The table lists 7 antimony-doped crystals with their gap between filled and empty levels, distance to the site's neighbours and maximum atomic spin moment. We calculated these values with PBEsol, using the unnamed code.

| crystal | crystal structure | defect | gap between filled and empty levels (eV) | mean distance to neighbours (Å) | max. spin moment of an atom (μB) |
|---|---|---|---|---|---|
| Ga2S3 | Cc | Sb-doped, cell of 40 atoms | 0.000 | 2.60 | 0.25 |
| MgS | rock salt | Sb-doped, cell of 54 atoms | 0.000 | 2.76 | 0.24 |
| ZnCu2SiS4 | Pmn2_1 | Sb-doped, cell of 32 atoms | 0.000 | 2.51 | 0.12 |
| Sn2O3 | – | Sb-doped, sheet, cell of 30 atoms | 0.135 | 2.13 | 0.16 |
| Bi2S3 | – | Sb-doped, sheet, cell of 30 atoms | 0.370 | 3.05 | 0.29 |
| ZnS | P6_3mc | Sb-doped, cell of 36 atoms | 0.375 | 2.74 | 0.31 |
| BeO | P4_2/mnm | Sb-doped, cell of 64 atoms | 0.716 | 2.19 | 0.15 |

The maximum atomic spin moment and the gap between filled and empty levels show no clear relation in this table.